Basal-plane lattice thermal conductivity at 300 K and minimum optical phonon frequency of crystals that contain cadmium

Basal-plane lattice thermal conductivity at 300 K and minimum optical phonon frequency of 8 crystals that contain cadmium, from PBEsol calculations in the unnamed code.

\begin{tabular}{lrr}
\hline
crystal & basal-plane lattice thermal conductivity at 300 K (W/(m K)) & min. optical phonon at Γ (cm⁻¹) \\
\hline
ZnCdO2 (P-4m2) & 19 & 93.2 \\
Cd2GeSnAs4 (I-4) & 7 & 40.5 \\
CdCu2GeTe4 (I-42m) & 6 & 41.4 \\
Zn2CdTe3 (P3m1) & 5 & 21.7 \\
Zn2Cd2TeS3 (P3m1) & 2 & 25.9 \\
Cd3HgTe4 (P3m1) & 2 & 19.9 \\
Zn2CdHgTe4 (R3m) & 2 & 21.1 \\
Cd4HgTe3Se2 (R3m) & 2 & 17.9 \\
\hline
\end{tabular}

Where minimum optical phonon frequency is higher, basal-plane lattice thermal conductivity at 300 K is mostly higher as well. CdCu2GeTe4 and Cd2GeSnAs4 go against this. CdCu2GeTe4 has the higher minimum optical phonon frequency (41.4 cm⁻¹ against 40.5 cm⁻¹) but a lower basal-plane lattice thermal conductivity at 300 K (6 W/(m K) against 7 W/(m K)). Averaged over the 3 crystals that contain mercury, minimum optical phonon frequency is 19.6 cm⁻¹. The remaining crystals average 44.5 cm⁻¹.